Distance to the site's neighbours and density of states near the Fermi level, point defects in crystals that contain oxygen

9 point defects in crystals that contain oxygen with their distance to the site's neighbours and density of states near the Fermi level, calculated with PBEsol in CP2K.

<table>
<tr><th>crystal</th><th>crystal structure</th><th>defect</th><th>mean distance to neighbours (Å)</th><th>DOS within 0.4 eV of the Fermi level (states/eV per atom)</th></tr>
<tr><td>RuO2</td><td>P4_2/mnm</td><td>F-doped, cell of 24 atoms</td><td>2.087</td><td>0.66</td></tr>
<tr><td>IrRu3O8</td><td>P2/m</td><td>12.5% N</td><td>1.916</td><td>0.60</td></tr>
<tr><td>SrRuO3</td><td>Imma</td><td>16.7% Cl</td><td>2.364</td><td>0.56</td></tr>
<tr><td>TiRuPb2O6</td><td>I4/m</td><td>16.7% F</td><td>2.208</td><td>0.35</td></tr>
<tr><td>KLaTa2O6</td><td>Fm-3m</td><td>16.7% F</td><td>2.160</td><td>0.33</td></tr>
<tr><td>ReMoO6</td><td>P4mm</td><td>16.7% F</td><td>1.936</td><td>0.28</td></tr>
<tr><td>TiNbO4</td><td>Pmma</td><td>Ru-doped, cell of 24 atoms</td><td>2.028</td><td>0.26</td></tr>
<tr><td>ReO3</td><td>ReO3 type</td><td>25% Ta</td><td>1.938</td><td>0.18</td></tr>
<tr><td>Sr2TiNbO6</td><td>P4/mmm</td><td>16.7% As</td><td>2.301</td><td>0.09</td></tr>
</table>

No clear link between density of states near the Fermi level and distance to the site's neighbours appears here. F-doped RuO2 tops the table in density of states near the Fermi level with 0.66 states/eV per atom, and Sr2TiNbO6 with 16.7% As comes last with 0.09 states/eV per atom. Mean density of states near the Fermi level: 0.54 states/eV per atom for the 4 crystals that contain ruthenium, 0.23 states/eV per atom for the rest.